### Calculated density of states near the Fermi level and net spin moment per atom, films with (11-20) faces

The table lists density of states near the Fermi level and net spin moment per atom for 12 films with (11-20) faces. We compute all values with PBEsol in SIESTA.

```
crystal          crystal structure                   film  DOS within 0.2 eV of the Fermi level (states/eV per atom)  net moment per atom (μB)
Nb3V2N5(11-20)                   –  7 Å, V at the surface                                                       0.40                      0.30
TiAlO3(11-20)                  R3c                  9.9 Å                                                       0.41                      0.20
Cs2TiPCl(11-20)              P-6m2                  8.5 Å                                                       0.49                      0.20
CoPdO2(11-20)                 R-3m                  7.0 Å                                                       0.55                      0.18
CoCuAg(11-20)                 P3m1                  4.0 Å                                                       0.92                      0.62
Co3Si2(11-20)                P-6m2                  3.8 Å                                                       1.03                      0.34
NiCu(11-20)                   R-3m                  3.7 Å                                                       1.04                      0.26
CoCu(11-20)                WC type                  3.7 Å                                                       1.07                      0.89
CoAg(11-20)                   R-3m                  8.0 Å                                                       1.15                      0.84
CoNiCu4(11-20)                R-3m                  5.7 Å                                                       1.18                      0.30
FeCoNi(11-20)                 P3m1                  6.1 Å                                                       1.20                      1.73
CoRh(11-20)                   R-3m                  3.9 Å                                                       1.79                      1.27
```

For the net spin moment per atom, FeCoNi(11-20) leads the table with 1.73 μB, and CoPdO2(11-20) comes last with 0.18 μB. We see a general tendency for a higher density of states near the Fermi level to go with a larger net spin moment per atom.

CoPdO2(11-20) and Nb3V2N5(11-20) do not fit the tendency. With the higher density of states near the Fermi level (0.55 states/eV per atom against 0.40 states/eV per atom), CoPdO2(11-20) still has the smaller net spin moment per atom (0.18 μB against 0.30 μB). One more counterexample comes from CoNiCu4(11-20) and CoCuAg(11-20). For density of states near the Fermi level, we get 1.18 states/eV per atom for CoNiCu4(11-20) and 0.92 states/eV per atom for CoCuAg(11-20). For net spin moment per atom, we get 0.30 μB for CoNiCu4(11-20) and 0.62 μB for CoCuAg(11-20). So CoNiCu4(11-20) has the higher density of states near the Fermi level but the smaller net spin moment per atom. CoNiCu4(11-20) matches FeCoNi(11-20) closely in density of states near the Fermi level (1.18 states/eV per atom against 1.20 states/eV per atom) but not in net spin moment per atom, where it has 0.30 μB against 1.73 μB. Averaged over the 8 crystals that contain cobalt, the net spin moment per atom is 0.77 μB, against 0.24 μB for the rest.